# Computed mean nearest-neighbour distance, ionisation energy, band gap and electron affinity for films with (010) faces

Using PBE in VASP, we computed the mean nearest-neighbour distance, ionisation energy, band gap and electron affinity of 9 films with (010) faces. The table summarizes what came out.

```
crystal         crystal structure                     film  mean nearest-neighbour distance (Å)  ionisation energy (eV)  band gap (eV)  electron affinity (eV)
TiSiO4(010)                  Cmmm                   12.7 Å                                 1.82                   7.635            1.1                   6.517
TaNbO5(010)                P2_1/m                    7.7 Å                                 1.87                   6.509            2.5                   4.017
Zn2CdO3(010)                 Imm2                   20.4 Å                                 2.01                   6.064            0.5                   5.573
ZrHfO4(010)                P2_1/m                    7.2 Å                                 2.02                   5.949            3.6                   2.350
Zn2CdSe3(010)                Imm2                   12.5 Å                                 2.48                   5.716            1.4                   4.353
Al2GaAs3(010)                Imm2                   12.2 Å                                 2.47                   5.151            1.1                   4.082
Mg2ZnO3(010)                 Immm                    4.3 Å                                 2.12                   5.077            2.3                   2.826
AlGaInAs3(010)                  –  10 Å, As at the surface                                 2.51                   4.959            0.8                   4.151
Sc3AlInN5(010)               Imm2                    9.0 Å                                 2.17                   3.998            1.2                   2.810
```

In most rows, a larger electron affinity is paired with a smaller band gap. Treat this as a tendency, not a rule. When TaNbO5(010) and Sc3AlInN5(010) are compared, the tendency is reversed: TaNbO5(010) has the larger electron affinity, 4.017 eV against 2.810 eV, yet its band gap is larger, 2.5 eV against 1.2 eV.

A second exception is Zn2CdSe3(010), which has a larger electron affinity than Al2GaAs3(010) (4.353 eV against 4.082 eV), yet its band gap is larger than that of Al2GaAs3(010) (1.4 eV against 1.1 eV). Averaged over the 5 crystals that contain oxygen, the band gap is 2.0 eV, compared with 1.1 eV for the remaining crystals. Of the crystals listed, ZrHfO4(010) has the largest band gap (3.6 eV) and Zn2CdO3(010) has the smallest band gap (0.5 eV).